We take 15 point defects in crystals that contain oxygen and compare their maximum atomic spin moment and maximum gap near the Fermi level, calculated with r2SCAN-L using VASP. The crystal structures were relaxed beforehand with r2SCAN, a different method from the one used here.

<table>
<tr><th>crystal</th><th>crystal structure</th><th>defect</th><th>max. spin moment of an atom (μB)</th><th>max. gap near the Fermi level (eV)</th></tr>
<tr><td>CaGe2O5</td><td>Pbam</td><td>In-doped, cell of 32 atoms</td><td>0.19</td><td>2.8</td></tr>
<tr><td>YVO4</td><td>I4_1/amd</td><td>Ru-doped, cell of 36 atoms</td><td>0.65</td><td>1.3</td></tr>
<tr><td>LiNbO3</td><td>R3c</td><td>Zn-doped, cell of 40 atoms</td><td>0.68</td><td>2.3</td></tr>
<tr><td>SiO2</td><td>rutile</td><td>Au-doped, cell of 48 atoms</td><td>0.46</td><td>3.4</td></tr>
<tr><td>Ba2NbGaO6</td><td>P4/mmm</td><td>Nb vacancy, cell of 39 atoms</td><td>0.48</td><td>2.4</td></tr>
<tr><td>Ta2O5</td><td>Pmmn</td><td>5% C</td><td>0.03</td><td>0.6</td></tr>
<tr><td>InGaZnO4</td><td>R3m</td><td>Li-doped, cell of 49 atoms</td><td>0.21</td><td>1.6</td></tr>
<tr><td>La2MgGeO6</td><td>R-3</td><td>Sb-doped, cell of 70 atoms</td><td>0.32</td><td>3.5</td></tr>
<tr><td>Sr2Ti3O8</td><td>C2/m</td><td>In-doped, cell of 26 atoms</td><td>0.40</td><td>2.3</td></tr>
<tr><td>BiVO4</td><td>I4_1/a</td><td>Zr-doped, cell of 24 atoms</td><td>0.82</td><td>1.7</td></tr>
<tr><td>MoO2</td><td>fluorite</td><td>F-doped, cell of 48 atoms</td><td>1.76</td><td>0.9</td></tr>
<tr><td>Ba2TaBiO6</td><td>R-3</td><td>W-doped, cell of 40 atoms</td><td>0.69</td><td>1.8</td></tr>
<tr><td>TiO2</td><td>Pnma</td><td>P-doped, cell of 24 atoms</td><td>0.37</td><td>0.3</td></tr>
<tr><td>TiAl2O5</td><td>Cmcm</td><td>Sn-doped, cell of 48 atoms</td><td>0.29</td><td>3.1</td></tr>
<tr><td>Sc2Si2O7</td><td>C2/m</td><td>16.7% Pb</td><td>0.27</td><td>3.1</td></tr>
</table>

Looking at maximum gap near the Fermi level, the range runs from 0.3 eV for P-doped TiO2 up to 3.5 eV for Sb-doped La2MgGeO6. Plot maximum gap near the Fermi level against maximum atomic spin moment for this set and you get a scatter without an obvious trend.